Calculations with PBE in VASP 6.6.1 gave the density and net spin moment per atom shown here. The table contains 9 crystals of space group Imm2.

| crystal | density (g/cm³) | net moment per atom (μB) |
|---|---|---|
| CoIr3 | 19.048 | 0.7 |
| ZrHfNb2VN5 | 8.759 | 0.1 |
| BaRu2PbO6 | 8.191 | 0.4 |
| ZrHfCr3N5 | 8.016 | 0.8 |
| HfVP2 | 7.657 | 0.1 |
| ZrTi2NbO8 | 4.842 | 0.1 |
| TiVP2 | 4.631 | 0.1 |
| VSi4SnC4 | 4.128 | 0.2 |
| NbCrO4 | 3.245 | 0.5 |

The density ranges from 3.245 g/cm³ for NbCrO4 to 19.048 g/cm³ for CoIr3. No clear link between the density and the net spin moment per atom appears in these data.